Calculated lattice parameter a, band gap, effective electron mass and density for crystals of space group Fd-3m

For 6 crystals of space group Fd-3m, the lattice parameter a, band gap, effective electron mass and density were calculated with revTPSS, using VASP. The results are given in the following table.

```
crystal    a (Å)  band gap (eV)  electron mass (mₑ)  density (g/cm³)
Ba2Ta2O7  10.926           1.21               0.799              7.6
Ca2Ta2O7  10.486           2.36               0.710              6.4
Si3N4      7.754           3.39               0.377              4.0
La2Sn2O7  10.755           2.90               0.331              6.7
Ge3N4      8.310           1.90               0.168              6.3
Sn3N4      9.077           0.41               0.080              7.3
```

A larger band gap mostly goes together with a lower density in this table. Against the tendency, La2Sn2O7 shows a larger band gap than Ge3N4 (2.90 eV against 1.90 eV) together with a higher density (6.7 g/cm³ against 6.3 g/cm³).

The band gap drops at each step of the series Si3N4 3.39 eV, Ge3N4 1.90 eV, Sn3N4 0.41 eV, in which one element descends its group. The band gap ranges from 0.41 eV for Sn3N4 to 3.39 eV for Si3N4.